Calculated densities of states near the Fermi level for crystals of space group I4/mmm

For 6 crystals of space group I4/mmm, the densities of states near the Fermi level were calculated with PBE, using Elk 10.4.9. The results are given in the following table. Before these calculations, the structures were relaxed with LDA, which is not the method used here. The column for mean atomic mass is obtained from the formula of each crystal and not from the calculations.

```
crystal,mean atomic mass (u),DOS within 0.2 eV of the Fermi level (states/eV per atom)
ZrTi4N5,35.3,0.401
NbSi2,49.7,0.312
ZrHf4N5,87.5,0.301
Cu,63.5,0.299
Au,197.0,0.280
Ag,107.9,0.265
```

- A higher density of states near the Fermi level mostly goes together with a lower mean atomic mass in this table.
- Against the tendency, ZrHf4N5 shows a higher density of states near the Fermi level than Cu (0.301 states/eV per atom against 0.299 states/eV per atom) together with a higher mean atomic mass (87.5 u against 63.5 u).
- Among these crystals the density of states near the Fermi level is highest for ZrTi4N5 (0.401 states/eV per atom) and lowest for Ag (0.265 states/eV per atom).